# Calculated maximum gap near the Fermi level, maximum shift of a host atom, defect formation energy and outward shift of the neighbours of selenium vacancies

We calculated the maximum gap near the Fermi level, maximum shift of a host atom, defect formation energy and outward shift of the neighbours of 13 selenium vacancies with r2SCAN, using VASP. The values are collected below.

```json
[
  {"crystal": "ZnCd2SeS2", "crystal structure": "P3m1", "defect": "Se vacancy, cell of 23 atoms", "max. gap near the Fermi level (eV)": 1.628, "max. shift of a host atom (Å)": 0.6, "defect formation energy (eV)": 2.4, "mean outward shift of neighbours (Å)": -0.303},
  {"crystal": "Ga2SeS", "crystal structure": "–", "defect": "Se vacancy, sheet, cell of 35 atoms", "max. gap near the Fermi level (eV)": 1.255, "max. shift of a host atom (Å)": 0.3, "defect formation energy (eV)": 2.8, "mean outward shift of neighbours (Å)": -0.277},
  {"crystal": "Cd2SeS", "crystal structure": "P3m1", "defect": "Se vacancy (site 2 of 2), cell of 31 atoms", "max. gap near the Fermi level (eV)": 1.325, "max. shift of a host atom (Å)": 0.6, "defect formation energy (eV)": 3.1, "mean outward shift of neighbours (Å)": -0.243},
  {"crystal": "ZnHgTeSe", "crystal structure": "P3m1", "defect": "Se vacancy, cell of 35 atoms", "max. gap near the Fermi level (eV)": 0.565, "max. shift of a host atom (Å)": 0.7, "defect formation energy (eV)": 2.0, "mean outward shift of neighbours (Å)": -0.367},
  {"crystal": "Cd4HgTe3Se2", "crystal structure": "Imm2", "defect": "Se vacancy (site 2 of 2), cell of 29 atoms", "max. gap near the Fermi level (eV)": 1.043, "max. shift of a host atom (Å)": 0.8, "defect formation energy (eV)": 2.9, "mean outward shift of neighbours (Å)": -0.029},
  {"crystal": "SrSe", "crystal structure": "rock salt", "defect": "Se vacancy, cell of 31 atoms", "max. gap near the Fermi level (eV)": 2.114, "max. shift of a host atom (Å)": 0.0, "defect formation energy (eV)": 5.2, "mean outward shift of neighbours (Å)": -0.014},
  {"crystal": "Cd3Se2S", "crystal structure": "P3m1", "defect": "Se vacancy (site 1 of 4), cell of 35 atoms", "max. gap near the Fermi level (eV)": 1.347, "max. shift of a host atom (Å)": 0.8, "defect formation energy (eV)": 3.0, "mean outward shift of neighbours (Å)": -0.499},
  {"crystal": "MgSn2Pb3Se6", "crystal structure": "P3m1", "defect": "Se vacancy (site 5 of 6), cell of 35 atoms", "max. gap near the Fermi level (eV)": 0.272, "max. shift of a host atom (Å)": 0.2, "defect formation energy (eV)": 2.5, "mean outward shift of neighbours (Å)": -0.121},
  {"crystal": "Al2GaInSe6", "crystal structure": "R3", "defect": "Se vacancy (site 1 of 2), cell of 29 atoms", "max. gap near the Fermi level (eV)": 0.961, "max. shift of a host atom (Å)": 1.3, "defect formation energy (eV)": 2.1, "mean outward shift of neighbours (Å)": -0.022},
  {"crystal": "NaCuSe", "crystal structure": "P4/nmm", "defect": "Se vacancy, cell of 23 atoms", "max. gap near the Fermi level (eV)": 1.091, "max. shift of a host atom (Å)": 1.2, "defect formation energy (eV)": 2.8, "mean outward shift of neighbours (Å)": -0.386},
  {"crystal": "MgZn3CdSe5", "crystal structure": "Imm2", "defect": "Se vacancy (site 5 of 5), cell of 29 atoms", "max. gap near the Fermi level (eV)": 1.812, "max. shift of a host atom (Å)": 0.8, "defect formation energy (eV)": 3.7, "mean outward shift of neighbours (Å)": -0.056},
  {"crystal": "ZrSe2", "crystal structure": "P2_1/c", "defect": "Se vacancy (4-fold site), cell of 23 atoms", "max. gap near the Fermi level (eV)": 0.859, "max. shift of a host atom (Å)": 0.2, "defect formation energy (eV)": 1.1, "mean outward shift of neighbours (Å)": 0.066},
  {"crystal": "GaCd2AgSe4", "crystal structure": "Pmn2_1", "defect": "Se vacancy (site 2 of 3), cell of 31 atoms", "max. gap near the Fermi level (eV)": 1.253, "max. shift of a host atom (Å)": 1.4, "defect formation energy (eV)": 2.7, "mean outward shift of neighbours (Å)": -0.576}
]
```

The largest maximum gap near the Fermi level in the table belongs to the Se vacancy in SrSe (2.114 eV), the smallest to the Se vacancy in MgSn2Pb3Se6 (0.272 eV). Sorting by defect formation energy roughly sorts by maximum gap near the Fermi level too: a higher defect formation energy mostly goes with a larger maximum gap near the Fermi level. The Se vacancy in Cd4HgTe3Se2 goes against this tendency. Its defect formation energy is higher than that of the Se vacancy in ZnCd2SeS2 (2.9 eV against 2.4 eV), yet its maximum gap near the Fermi level is smaller (1.043 eV against 1.628 eV).

The defects are neutral, and their energies are for atoms exchanged with the pure elements.